Calculated effective electron mass and volume per atom of crystals of space group P4/mmm

Each row of the table below is one of 11 crystals of space group P4/mmm. The columns give the effective electron mass and volume per atom, which we calculated with r2SCAN in the unnamed code.

| crystal | electron mass (mₑ) | volume per atom (Å³) |
|---|---|---|
| HfAl2SnO6 | 0.540 | 10.025 |
| ZrTiO4 | 1.937 | 10.115 |
| Ti2SnPb3O9 | 0.751 | 12.651 |
| Ca2ZrTiO6 | 0.642 | 12.660 |
| TiSnPb2O6 | 0.304 | 12.877 |
| CaSn2PbO6 | 0.271 | 13.242 |
| Lu5Y2GaN8 | 0.211 | 13.286 |
| MoTe3O12 | 0.374 | 13.325 |
| SrSn2PbO6 | 0.261 | 13.461 |
| HfSnPb2O6 | 0.299 | 13.831 |
| Ba2InSbO6 | 0.250 | 14.457 |

When we sorted the crystals by volume per atom, the effective electron mass mostly went the other way: where the volume per atom was larger, the effective electron mass was usually smaller. The trend breaks for HfSnPb2O6 and Lu5Y2GaN8. Although the volume per atom of HfSnPb2O6 is larger (13.831 Å³, compared with 13.286 Å³ for Lu5Y2GaN8), the effective electron mass of HfSnPb2O6 is larger (0.299 mₑ, compared with 0.211 mₑ). Ti2SnPb3O9 was also an exception: its volume per atom was larger than that of HfAl2SnO6 (12.651 Å³ against 10.025 Å³), yet its effective electron mass was larger (0.751 mₑ against 0.540 mₑ).